# Work function and density of states near the Fermi level across films with (100) faces

For 20 films with (100) faces, we calculated the work function and density of states near the Fermi level. The calculations used r2SCAN and were carried out in VASP 6.6.1. The geometries used here were relaxed in advance with PBE.

```
crystal         crystal structure                    film  work function (eV)  DOS within 0.2 eV of the Fermi level (states/eV per atom)
TiNi(100)                       –  8 Å, Ti at the surface                 3.1                                                       0.84
NaAlGe(100)                P4/nmm                   6.3 Å                 3.7                                                       0.28
Ti4CN(100)                   Cmmm                   3.5 Å                 3.8                                                       0.96
TaW(100)                     Cmmm                   6.5 Å                 4.0                                                       1.38
TiTaSiGe(100)                Pmmn                   7.2 Å                 4.0                                                       0.46
TaMoN(100)                 P4/nmm                   4.6 Å                 4.1                                                       0.60
LaCu2Sn2(100)              P4/nmm                   9.0 Å                 4.1                                                       0.51
Al5Ni(100)                   C2/m                  20.0 Å                 4.1                                                       0.38
ZrGa3(100)                 I4/mmm                   7.8 Å                 4.3                                                       0.60
LuNi2B2C(100)              I4/mmm                   8.7 Å                 4.3                                                       0.55
MnFeNi2(100)                I-4m2                   5.3 Å                 4.4                                                       0.79
Mo2AsP(100)                Pmn2_1                   8.3 Å                 4.4                                                       0.74
TiPtSiGe(100)              Pmn2_1                   7.2 Å                 4.5                                                       0.69
TiSiGe(100)                  Fdd2                   4.9 Å                 4.7                                                       0.46
W3Si4Ge2(100)                Fmm2                   4.6 Å                 4.8                                                       0.59
NiPtSiGe(100)                P2_1                  14.6 Å                 4.8                                                       0.42
IrTe2(100)                   C2/m                  10.1 Å                 4.9                                                       0.48
CoNiRuSi6(100)               Imm2                   7.6 Å                 4.9                                                       0.45
CuSe2(100)                   Pnnm                   7.6 Å                 5.2                                                       0.62
RhIrO4(100)                  Cmmm                   9.6 Å                 6.5                                                       0.72
```

There is no clear link between the density of states near the Fermi level and the work function in these crystals. TaW(100) has the highest density of states near the Fermi level in the table. The lowest belongs to NaAlGe(100).